This table holds the effective electron mass and band gap that I calculated for 15 crystals that contain titanium. The calculations were done with r2SCAN in VASP 6.6.1. For the structures, I used those obtained earlier by relaxation with PBE.

```
crystal,structure,electron mass (mₑ),band gap (eV)
TiSiO4,F-43m,4.029,4.478
ZrHfTiGeO8,I-4,2.646,3.557
Ba3Ti2SnO9,Cmmm,2.325,2.582
Ti2MnCdO6,R3,2.270,1.959
HfTiO4,P2_1/m,1.524,3.606
Hf4Ti2SiGeO16,Pmmm,1.273,1.889
TiO2,P3_221,1.226,3.780
HfTi2Sn3O9,P4mm,1.165,1.159
BaTi2O5,C2/m,0.902,2.240
Ba3HfTi2O9,Pmm2,0.892,2.552
ZrTi3O8,P-4m2,0.742,2.420
HfTi2Ge3O9,P4mm,0.656,1.761
Ti3Pt3SiGe2,C222,0.593,1.076
Mg2HfTiO6,P4/mmm,0.320,1.273
Zr2HfTiS8,P-4m2,0.277,0.605
```

The band gap and the effective electron mass tend to rise together: a larger band gap usually comes with a larger effective electron mass. Ba3HfTi2O9 and Hf4Ti2SiGeO16 are an exception. Ba3HfTi2O9 has the larger band gap (2.552 eV against 1.889 eV). Yet its effective electron mass is smaller, at 0.892 mₑ against 1.273 mₑ. I find the largest effective electron mass for TiSiO4 (4.029 mₑ) and the smallest for Zr2HfTiS8 (0.277 mₑ). Some of these crystals exist only on paper, and calculations like these do not show whether they can all be made.